I calculated the volume per atom and degree of spin polarisation near the Fermi level of 14 crystals that contain cobalt with PBEsol, using VASP 6.6.1, and collected the results in the following table.

| crystal | structure | volume per atom (Å³) | degree of spin polarisation (%) |
|---|---|---|---|
| ZrCoH3 | Cmcm | 7.6 | 3.8 |
| Fe2CoPtB4 | Pm | 8.4 | 50.2 |
| LiAlCo2O4 | C2/m | 8.4 | 100.0 |
| MgCoO3 | cubic perovskite | 9.7 | 79.1 |
| MnFe2CoNi4 | Pmmm | 10.9 | 41.2 |
| CoCu3 | Imm2 | 11.1 | 47.4 |
| GaFeCo2 | Heusler | 11.2 | 48.5 |
| FeCo2Pt | Pmm2 | 11.9 | 56.8 |
| Ga3Co2Ir | P4/mmm | 12.3 | 23.8 |
| Co3Pd3PtW | P-4m2 | 13.1 | 51.9 |
| MnCoMo2Ge2 | P3m1 | 13.6 | 0.0 |
| Fe2CoPt5 | I4/mmm | 13.8 | 40.0 |
| AlCoAg2 | R-3m | 14.9 | 56.9 |
| LaCoAgSi2 | I-4m2 | 17.4 | 41.3 |

The volume per atom ranged from 7.6 Å³ for ZrCoH3 to 17.4 Å³ for LaCoAgSi2. Across the table, the degree of spin polarisation near the Fermi level did not follow the volume per atom in any clear way.